Values of density of states near the Fermi level and mean nearest-neighbour distance are given for 11 films that contain gallium. They were obtained from PBE calculations run in GPAW 26.7.0.

```
crystal         crystal structure                     film  DOS within 0.2 eV of the Fermi level (states/eV per atom)  mean nearest-neighbour distance (Å)
GaAu(001)                       –  13 Å, Ga at the surface                                                       0.33                               2.6512
NaLaGa8(010)                 C2/m                    8.9 Å                                                       0.39                               2.7593
GaAlSb2(010)                   Cm                    8.2 Å                                                       0.33                               2.7699
Ti2AlGa(110)                 Pmmm                    6.9 Å                                                       1.18                               2.7682
Ga2Au(111)           antifluorite                    7.2 Å                                                       0.41                               2.6718
Ga2As(010)                      –  12 Å, As at the surface                                                       0.39                               2.5848
GaBAs2(11-20)                P3m1                    5.6 Å                                                       0.19                               2.1776
TiGa2Co3(110)                   –  12 Å, Ti at the surface                                                       0.83                               2.4710
NbGa3(100)                 I4/mmm                    7.7 Å                                                       0.57                               2.6934
Zr9Ga2Si4(100)                  –  11 Å, Ga at the surface                                                       1.06                               2.6845
GaRu3(0001)              P6_3/mmc                    4.4 Å                                                       1.24                               2.5883
```

Within this set, the density of states near the Fermi level gives no useful indication of the mean nearest-neighbour distance.